## Values of work function and density of states near the Fermi level calculated for films with (100) faces that contain germanium

Calculations with revPBE, carried out in VASP, provided the work function and density of states near the Fermi level of the 6 films with (100) faces that contain germanium given in the table. Structural relaxation was carried out with PBE before the calculations reported here.

```
crystal	crystal structure	film	work function (eV)	DOS within 0.2 eV of the Fermi level (states/eV per atom)
Pt2SiGe(100)	Pmma	7.5 Å	4.796	0.282
NiGe(100)	Pnma	10.8 Å	4.509	0.459
CoPtGe2(100)	Pmn2_1	7.2 Å	4.486	0.752
ZnAuGe2(100)	Pmn2_1	8.0 Å	4.449	0.336
TiTaSiGe(100)	Pmn2_1	5.2 Å	4.291	0.901
CoIrSiGe(100)	P2_1	9.3 Å	4.447	0.827
```

Of the crystals listed, Pt2SiGe(100) has the largest work function (4.796 eV) and TiTaSiGe(100) the smallest work function (4.291 eV). The work functions and densities of states near the Fermi level in the table are broadly anticorrelated: crystals with a larger work function mostly show a lower density of states near the Fermi level.

An exception to this trend is NiGe(100): its work function is larger than that of ZnAuGe2(100) (4.509 eV vs 4.449 eV), yet its density of states near the Fermi level is higher (0.459 states/eV per atom vs 0.336 states/eV per atom). Comparable values of the work function are obtained for ZnAuGe2(100) and CoIrSiGe(100) (4.449 eV and 4.447 eV). Their densities of states near the Fermi level, however, are clearly different: 0.336 states/eV per atom for ZnAuGe2(100) and 0.827 states/eV per atom for CoIrSiGe(100).